Lattice parameter c, volume per atom and formation energy in crystals with the wurtzite structure, computed values

Here you find calculated lattice parameter c, volume per atom and formation energy for 8 crystals with the wurtzite structure. The method is PBE, and the program is VASP 6.6.1. The mean atomic mass does not come from the calculations. You can get it from the formula alone.

```
crystal,c (Å),volume per atom (Å³),formation energy (eV/atom),mean atomic mass (u)
VN,5.48,10.738,-0.8149,32.47
ZnS,6.31,20.195,-0.8016,48.72
CuCl,6.32,19.974,-0.4073,49.50
NbN,6.01,13.213,-0.7949,53.46
GeSn,7.19,29.947,0.0432,95.67
HfN,5.64,14.796,-1.3058,96.25
PtSi,6.99,19.544,-0.3975,111.58
AgTe,7.85,31.346,0.0732,117.73
```

AgTe has the largest volume per atom in the table, with 31.346 Å³. VN has the smallest volume per atom, with 10.738 Å³. Compare the lattice parameter c and volume per atom columns. Mostly, where the lattice parameter c is larger, the volume per atom is larger too. Not all crystals follow it. PtSi has a larger lattice parameter c than ZnS, 6.99 Å versus 6.31 Å. Its volume per atom, however, is smaller: 19.544 Å³ versus 20.195 Å³.